Using VASP with r2SCAN, band gap on the k-point mesh and net spin moment per atom outside the frozen 4f shells were computed for 9 crystals that contain vanadium, and these values make up the table below. The crystal structures used here had previously been relaxed with PBE+U. Gaps under 0.1 eV are given as zero.

```
crystal	structure	gap on the k-point mesh (eV)	net moment per atom, without frozen 4f (μB)
Tb3V2Bi3O14	R-3m	0.0	0.01
Er2V2O7	Fd-3m	0.0	0.18
LiErV3O8	P3m1	0.4	0.23
PrNbVO6	C2	0.9	0.11
LiTmV2O6	C2/c	0.9	0.20
TmVO4	I4_1/amd	3.0	0.00
ErVO4	I4_1/amd	3.1	0.00
K3TmV2O8	P-3m1	3.5	0.00
Na3ErV2O8	P2_1/c	3.7	0.00
```

As a rule, though not without exceptions, a larger net spin moment per atom outside the frozen 4f shells goes with a smaller band gap on the k-point mesh in this table. Compare LiTmV2O6 with Tb3V2Bi3O14. With 0.20 μB against 0.01 μB, LiTmV2O6 has the larger net spin moment per atom outside the frozen 4f shells, and still its band gap on the k-point mesh is larger: 0.9 eV against 0.0 eV.